The calculations used vdW-DF-cx in SIESTA and cover 8 crystals that contain bismuth. For each, the table gives the mean nearest-neighbour distance and density.

```
crystal,mean nearest-neighbour distance (Å),density (g/cm³)
GeBi2P2I2 (R-3m),2.93,6.704
In2Bi (antifluorite),3.23,7.016
GaInBiCl (P6_3mc),2.76,5.501
HgBi3 (I4/mmm),3.35,11.897
AgBiTe2 (P4/mmm),3.08,8.146
AgBiTe2 (R-3m),3.02,8.284
GeBi2As2I2 (R-3m),3.00,7.016
GeBi2Sb2I2 (R-3m),3.11,7.015
```

- On the whole, the mean nearest-neighbour distance and the density rise together, with a larger mean nearest-neighbour distance mostly matching a higher density.
- The tendency does not hold for In2Bi and AgBiTe2 (R-3m). Although In2Bi has a larger mean nearest-neighbour distance, 3.23 Å compared with 3.02 Å, its density of 7.016 g/cm³ is lower than the 8.284 g/cm³ of AgBiTe2 (R-3m).
- The density is highest for HgBi3 and lowest for GaInBiCl.
- The series GeBi2P2I2 6.704 g/cm³, GeBi2As2I2 7.016 g/cm³, GeBi2Sb2I2 7.015 g/cm³ replaces one element by the next one down its group. The density does not follow this order in a single direction.